Listed here are the outward shift of the neighbours, maximum shift of a host atom and defect formation energy of 18 point defects in crystals that contain silicon. Each value was computed with PET-OMat-S in UPET.

| crystal | crystal structure | defect | mean outward shift of neighbours (Å) | max. shift of a host atom (Å) | defect formation energy (eV) |
|---|---|---|---|---|---|
| Si3Ge3SnC | R3m | Si-on-C antisite, cell of 32 atoms | 0.4 | 0.368 | −0.84 |
| SiC3 | R3m | C vacancy (next to 3 C and 1 Si), −0.75% biaxial strain in the (0001) plane, cell of 27 atoms | 0.2 | 0.317 | 2.49 |
| Si4GeC3 | Pm | Si vacancy (site 4 of 8), cell of 31 atoms | 0.1 | 0.419 | 0.83 |
| Si4Ge3Sn | P3m1 | Ge-on-Si antisite (next to 4 Ge), cell of 32 atoms | 0.0 | 0.045 | −0.08 |
| CoIrSi2 | P2_1 | Si-on-Co antisite, cell of 32 atoms | 0.0 | 0.285 | 3.52 |
| TiNbMoSi6 | P2 | Nb-on-Ti antisite, cell of 36 atoms | 0.0 | 0.033 | 0.13 |
| Ta2NbSi6 | C222 | Si-on-Ta antisite, cell of 36 atoms | 0.0 | 0.231 | 4.38 |
| WMoSi4 | C2/m | Si vacancy (next to 3 Mo, 5 Si and 2 W), cell of 35 atoms | 0.0 | 0.125 | 2.06 |
| Ni2PdPtSi4 | Pm | Si-on-Pt antisite, cell of 32 atoms | 0.0 | 0.169 | 2.68 |
| LaMnSi2 | Cmcm | La vacancy, cell of 31 atoms | 0.0 | 0.059 | 3.98 |
| Ti2Ag2SiGe | Pmn2_1 | Ti-on-Ag antisite (next to 2 Ag, 3 Ge, 1 Si and 6 Ti), cell of 24 atoms | 0.0 | 0.076 | −0.94 |
| Si4GeSnN8 | Pm | N vacancy (site 2 of 8), cell of 27 atoms | 0.0 | 1.228 | 2.35 |
| TiCoSi2Ge2 | R3m | Co-on-Ti antisite, cell of 24 atoms | 0.0 | 0.148 | 1.35 |
| ZrSi | Pnma | Zr vacancy, cell of 31 atoms | −0.1 | 0.093 | 3.69 |
| Ta2SiGe | Pmm2 | Ta vacancy (next to 4 Ge, 2 Si and 6 Ta), cell of 31 atoms | −0.1 | 0.173 | 1.64 |
| Ti3Ir3Si2Ge | P-6 | Si vacancy (next to 6 Ir and 3 Ti), cell of 26 atoms | −0.2 | 0.291 | 1.73 |
| Si2AsP | – | As vacancy (site 3 of 3), sheet, cell of 35 atoms | −0.3 | 0.748 | 2.43 |
| CoNiSi | half-Heusler | Ni vacancy, cell of 23 atoms | −0.3 | 0.701 | −0.75 |

At 1.228 Å, the maximum shift of a host atom of the N vacancy in Si4GeSnN8 is the largest here. The maximum shift of a host atom of the Nb-on-Ti antisite in TiNbMoSi6, 0.033 Å, is the smallest. No clear link between outward shift of the neighbours and maximum shift of a host atom appears in these data. Of these crystals, 3 contain tin. Their mean maximum shift of a host atom is 0.547 Å, against 0.258 Å for the others. All defects here are neutral. The energies refer to exchange of atoms with the pure elements.